The following table covers 10 crystals that contain arsenic. The volume per atom and density given there were calculated in GPAW with PBE+D3(BJ). Whether each of these crystals can be made is not something these calculations reveal, and a number of them exist only on paper.

```
crystal      structure  volume per atom (Å³)  density (g/cm³)
Mg2AsBr           P3m1                  25.9            3.262
Ti2AsPCl2           Pm                  19.8            3.805
Al2Sb4As3P3       P3m1                  27.5            4.316
GeSnAs2            R3m                  29.0            4.877
Ga4As3P          P-43m                  22.5            4.931
AuAsP2Se7           C2                  26.3            5.089
Ga2SbAs           P3m1                  25.9            5.379
GaAs         NiAs type                  19.0            6.307
TaAsCl          P6_3mc                  19.5            8.268
Bi7AsS4           P3m1                  27.3            8.431
```

As far as this table shows, the density gives no clear indication of the volume per atom. To obtain the density, one divides the mean atomic mass (in u) by the volume per atom (in Å³) and multiplies the result by 1.6605, which gives g/cm³.